# Computed density and mean nearest-neighbour distance for a set of crystals of three elements

The table below collects the calculated density and mean nearest-neighbour distance of 17 crystals of three elements, obtained with MACE-MPA-0+D3(BJ) in MACE. The mean atomic mass in the table is not a result of the calculations but follows from the formula.

| crystal | structure | density (g/cm³) | mean nearest-neighbour distance (Å) | mean atomic mass (u) |
|---|---|---|---|---|
| SrH4O3 | Pmc2_1 | 3.061 | 1.1979 | 17 |
| SiP2O7 | P2_1/c | 3.504 | 1.5495 | 20 |
| Mg5ZnO6 | P-4m2 | 2.682 | 1.9722 | 24 |
| GaAl3N4 | P-4m2 | 4.012 | 1.8979 | 26 |
| Na3InF6 | Fm-3m | 3.182 | 2.2795 | 30 |
| K2MnF4 | I4/mmm | 2.905 | 2.2659 | 30 |
| Mg3AsP | P-42m | 2.698 | 2.5890 | 36 |
| CdSiN2 | R3m | 5.717 | 1.8543 | 42 |
| LaAlO3 | I4/mcm | 6.497 | 2.0316 | 43 |
| CoAgO2 | R-3m | 7.700 | 2.0997 | 50 |
| YTaO4 | C2/c | 7.438 | 1.9760 | 56 |
| AlIn3P4 | Amm2 | 4.220 | 2.4613 | 62 |
| MgCdSe2 | R3m | 4.452 | 2.5877 | 74 |
| SnSeS | P1 | 5.342 | 2.6160 | 77 |
| SiBiTe3 | P-31m | 6.461 | 2.6072 | 124 |
| Bi2Te2S | R3m | 7.600 | 2.9727 | 141 |
| YPtBi | half-Heusler | 11.112 | 2.8815 | 164 |

Of the crystals listed, Bi2Te2S has the largest mean nearest-neighbour distance, 2.9727 Å, and SrH4O3 the smallest, 1.1979 Å. Crystals with a higher mean atomic mass mostly have a larger mean nearest-neighbour distance as well. An exception appears with YTaO4 and Na3InF6. Although YTaO4 has the higher mean atomic mass (56 u against 30 u), its mean nearest-neighbour distance of 1.9760 Å is smaller than the 2.2795 Å of Na3InF6.